## Values of density, formation energy and mean nearest-neighbour distance obtained for crystals that contain niobium

This section records the density, formation energy and mean nearest-neighbour distance calculated for 19 crystals that contain niobium. All values came from PBEsol calculations carried out in VASP 6.6.1.

| crystal | density (g/cm³) | formation energy (eV/atom) | mean nearest-neighbour distance (Å) |
|---|---|---|---|
| Hf4Ta3NbRe4 (P2/m) | 16.052 | -0.3252 | 2.800 |
| Ta5NbRu6 (C2/m) | 14.290 | -0.2790 | 2.694 |
| NbW3Si7Ge (I4mm) | 9.158 | -0.4227 | 2.623 |
| NbW2Si5Ge (Cm) | 8.902 | -0.4355 | 2.622 |
| Nb7Ni6 (R-3m) | 9.131 | -0.2355 | 2.539 |
| TaNb3P4 (Imm2) | 7.789 | -1.0733 | 2.521 |
| TaNb2P3 (Imm2) | 8.198 | -1.0743 | 2.516 |
| Nb7NiSi8 (Pm) | 6.561 | -0.5671 | 2.464 |
| NbCrSi (P-62m) | 7.006 | -0.5556 | 2.458 |
| TiNb2Co8W (P3m1) | 10.328 | -0.1848 | 2.441 |
| NbSbS4 (I-4) | 3.425 | -0.3818 | 2.331 |
| NbN (P6_3/mmc) | 8.385 | -1.1924 | 2.195 |
| CaZrNbPbO6 (F-43m) | 6.513 | -2.6667 | 2.177 |
| TaNb2N3 (I4/mmm) | 10.767 | -1.1728 | 2.162 |
| Ta4Nb4SiCN4 (C222) | 11.057 | -0.6992 | 2.138 |
| Sr2NbRuO6 (C2/m) | 6.250 | -2.5612 | 2.099 |
| TaNbO4 (Cmmm) | 8.008 | -2.6718 | 2.013 |
| HfTiNb2O8 (Cm) | 6.041 | -3.0061 | 1.974 |
| Sc2TaNbO8 (Cm) | 4.998 | -3.2249 | 1.933 |

The formation energy ranged from -3.2249 eV/atom for Sc2TaNbO8 to -0.1848 eV/atom for TiNb2Co8W. The table showed a tendency for the mean nearest-neighbour distance to be larger in crystals where the formation energy was higher. This tendency did not hold for TiNb2Co8W and NbW2Si5Ge. Although TiNb2Co8W had the higher formation energy (-0.1848 eV/atom against -0.4355 eV/atom), its mean nearest-neighbour distance of 2.441 Å was smaller than the 2.622 Å of NbW2Si5Ge. For the 5 crystals in the table that contain oxygen, the formation energy averaged -2.8261 eV/atom. The remaining crystals averaged -0.6142 eV/atom.

These calculations did not show whether all of the crystals could actually be made, and some of them existed only on paper.